# Crystals of space group Cm: calculated volume per atom and formation energy

For 9 crystals of space group Cm, the table reports volume per atom and formation energy as obtained from calculations with SevenNet-0. These calculations were carried out in SevenNet.

```
crystal       volume per atom (Å³)  formation energy (eV/atom)
Sc3AlIn2N6                   11.58                      −1.027
MgZn3O4                      12.36                      −1.773
MgZn2CdO4                    13.44                      −1.634
Al4GaB3P8                    17.15                      −0.290
AlGa3S6                      19.59                      −0.700
CuAg2C3S3N3                  21.33                       0.151
Al12SbAs2P9                  21.77                      −0.569
CuAg2Se3C3N3                 24.05                       0.240
Cd5Te3Se2                    33.73                      −0.536
```

Across the table, the volume per atom is largest for Cd5Te3Se2 and smallest for Sc3AlIn2N6. The two values are 33.73 Å³ and 11.58 Å³. Where the formation energy is higher, the volume per atom is usually larger as well. One exception concerns Al4GaB3P8 and Al12SbAs2P9. Of the two, Al4GaB3P8 has the higher formation energy, at −0.290 eV/atom compared with −0.569 eV/atom. Its volume per atom of 17.15 Å³ is nevertheless smaller than the 21.77 Å³ found for Al12SbAs2P9.